For 10 crystals that contain tantalum, the mean nearest-neighbour distance and density were calculated with MACE-MPA-0 in MACE. The results are given in the following table. The values of mean atomic mass were taken from the formulas and are not outputs of the calculations.

\begin{tabular}{lrrr}
\hline
crystal & mean nearest-neighbour distance (Å) & mean atomic mass (u) & density (g/cm³) \\
\hline
LaMg2TaO6 (C2/m) & 2.025 & 46 & 5.562 \\
SrYTaZnO6 (F-43m) & 2.150 & 52 & 6.712 \\
TiTaC2 (R-3m) & 2.195 & 63 & 9.836 \\
TaNbAl2O8 (Immm) & 1.959 & 38 & 5.916 \\
TaAlN2O (C2/m) & 1.916 & 50 & 6.958 \\
Ta6WSi7 (C2/m) & 2.473 & 105 & 11.046 \\
K4TaSbO6 (P3) & 2.210 & 46 & 4.290 \\
Ca2Ta2O7 (Fd-3m) & 2.073 & 50 & 6.256 \\
KLaTa2O6 (P4/mmm) & 2.184 & 64 & 7.948 \\
TiTaW2 (P4/mmm) & 2.782 & 149 & 14.933 \\
\hline
\end{tabular}

At 2.782 Å, the mean nearest-neighbour distance of TiTaW2 is the largest in this set. That of TaAlN2O, at 1.916 Å, is the smallest. In general, crystals with a larger mean nearest-neighbour distance also have a higher mean atomic mass, although the relation is not strict. This does not hold for K4TaSbO6 and SrYTaZnO6. The mean nearest-neighbour distance is 2.210 Å for K4TaSbO6 and 2.150 Å for SrYTaZnO6, whereas the mean atomic mass is 46 u for K4TaSbO6 and 52 u for SrYTaZnO6, so that the mean atomic mass of K4TaSbO6 is lower.